## Crystals that contain nitrogen: static permittivity and minimum optical phonon frequency

We start from a table of 7 crystals that contain nitrogen. For each one it gives the static permittivity and minimum optical phonon frequency, as calculated with r2SCAN+D3(BJ)-ATM in the unnamed code.

| crystal | structure | static relative permittivity | min. optical phonon at Γ (cm⁻¹) |
|---|---|---|---|
| Sc4InN5 | I4/m | 39.53 | 173 |
| ScAlN2 | R-3m | 28.97 | 224 |
| Sc3InN4 | Pmm2 | 21.89 | 82 |
| CdCN2 | R-3m | 10.75 | 199 |
| AlCdNO | Pmc2_1 | 9.62 | 71 |
| Al2GaInN4 | I-4 | 9.47 | 183 |
| Si3N4 | P31c | 7.68 | 203 |

In this set, no crystal has a minimum optical phonon frequency above that of ScAlN2 (224 cm⁻¹), and none has one below that of AlCdNO (71 cm⁻¹). Knowing the minimum optical phonon frequency of a crystal here tells us little about its static permittivity.